What follows is a table of 16 hydrogen interstitials with their maximum shift of a host atom and defect formation energy, each value calculated with PET-MAD-S 1.6 in UPET.

\begin{tabular}{lrrrr}
\hline
crystal & crystal structure & defect & max. shift of a host atom (Å) & defect formation energy (eV) \\
\hline
NiB & Cmcm & H interstitial, cell of 25 atoms & 0.085 & 1.48 \\
SiSn & Cm & H interstitial, cell of 33 atoms & 0.685 & 1.17 \\
W & bcc & H interstitial, cell of 33 atoms & 0.068 & 1.11 \\
PtSb & NiAs type & H interstitial, cell of 33 atoms & 0.195 & 1.08 \\
Ga2Au & antifluorite & H interstitial, cell of 25 atoms & 0.282 & 1.00 \\
TiPd2MoSi4 & P4/mmm & H interstitial, cell of 33 atoms & 0.331 & 0.98 \\
TaGe2 & P6\_222 & H interstitial, cell of 28 atoms & 0.213 & 0.95 \\
Al3Cu2 & P-3m1 & H interstitial, cell of 31 atoms & 0.082 & 0.94 \\
HfTiN2 & P-6m2 & H interstitial, cell of 37 atoms & 0.029 & 0.85 \\
Pt2Sn3 & P6\_3/mmc & H interstitial, cell of 31 atoms & 0.235 & 0.84 \\
InMo6As & Pm-3 & H interstitial, cell of 33 atoms & 0.119 & 0.55 \\
AlGaIn2S6 & R3 & H interstitial, cell of 31 atoms & 0.529 & 0.39 \\
NiS & P4\_2/mmc & H interstitial, cell of 33 atoms & 0.040 & 0.19 \\
InBP2 & R3m & H interstitial, cell of 29 atoms & 0.693 & 0.17 \\
HfRh3 & Cu3Au type & H interstitial, cell of 33 atoms & 0.016 & -0.44 \\
Si4Ge3C & Amm2 & H interstitial, cell of 33 atoms & 1.004 & -0.73 \\
\hline
\end{tabular}

The largest maximum shift of a host atom belongs to the H interstitial in Si4Ge3C and the smallest maximum shift of a host atom belongs to the H interstitial in HfRh3, with values of 1.004 Å and 0.016 Å. As far as this table goes, the defect formation energy shows no clear dependence on the maximum shift of a host atom. For the H interstitial in SiSn and the H interstitial in InBP2 the maximum shift of a host atom is nearly the same, 0.685 Å against 0.693 Å, whereas the defect formation energy differs markedly, 1.17 eV against 0.17 eV. The 3 crystals that contain silicon have a mean maximum shift of a host atom of 0.673 Å, while the others average 0.199 Å. The defects considered are neutral, and the energies are for exchanging atoms with the pure elements.